## Lattice parameter c and minimum optical phonon frequency of crystals of space group P3m1 that contain chlorine

The table below holds 6 crystals of space group P3m1 that contain chlorine. Its columns give the lattice parameter c and minimum optical phonon frequency. The values come from calculations with PBE in VASP. Mean atomic mass needs no calculation of the crystal. The formula fixes it.

```
crystal     mean atomic mass (u)  c (Å)  min. optical phonon at Γ (cm⁻¹)
NaAu2Br2Cl                   102   9.50                           −76.98
InAgPCl                       72   7.09                            24.49
LiAgBrCl                      58   6.96                            38.61
LiAuCl2                       69   6.89                           −78.53
LiAgCl2                       46   6.75                            42.59
LiCuCl2                       35   6.27                            55.06
```

The highest minimum optical phonon frequency in the table is that of LiCuCl2. The lowest is that of LiAuCl2. Crystals with a higher minimum optical phonon frequency mostly have a lower mean atomic mass. This is a tendency, not a strict rule. An exception appears with NaAu2Br2Cl and LiAuCl2. Of the two, NaAu2Br2Cl has the higher minimum optical phonon frequency: −76.98 cm⁻¹ versus −78.53 cm⁻¹. Its mean atomic mass, however, is higher: 102 u versus 69 u.

Read the negative entries in this table as imaginary phonon frequencies. Such frequencies indicate that the crystal is not stable in the given structure. A caution applies here. The calculations say nothing about whether each crystal can be made. Some are known only on paper.